The ionisation energy and minimum direct gap below were calculated for 10 films that contain aluminium with RPBE, using VASP. Before these calculations, each structure was relaxed with PBEsol.

```
crystal          crystal structure    film  ionisation energy (eV)  minimum direct gap (eV)
ScAlN2(10-10)                 R-3m   4.4 Å                   3.292                      0.2
ScAlGaN3(010)                 Imm2   4.3 Å                   4.209                      2.0
AlGaBi2(11-20)                P3m1   4.5 Å                   4.598                      1.2
AlIn2P2N(11-20)               P3m1   5.8 Å                   5.002                      0.8
AlAs(110)              zinc blende  18.1 Å                   5.262                      1.6
Al2AsP(11-20)                  R3m   5.9 Å                   5.373                      0.3
AlN(10-10)                wurtzite  16.2 Å                   5.506                      2.9
Al4SiO8(001)                  C2/m   7.4 Å                   6.403                      2.5
ScAlO3(11-20)                  R3c  10.1 Å                   6.474                      4.0
TaAlO4(010)                   C2/c  15.0 Å                   6.810                      3.2
```

Ionisation energy ranges from 3.292 eV for ScAlN2(10-10) to 6.810 eV for TaAlO4(010). A larger minimum direct gap tends to go with a higher ionisation energy.

Against this tendency, the minimum direct gap of ScAlGaN3(010) exceeds that of Al2AsP(11-20) (2.0 eV against 0.3 eV), while its ionisation energy is lower: 4.209 eV against 5.373 eV. The 3 crystals that contain oxygen have a mean ionisation energy of 6.562 eV. The others average 4.749 eV.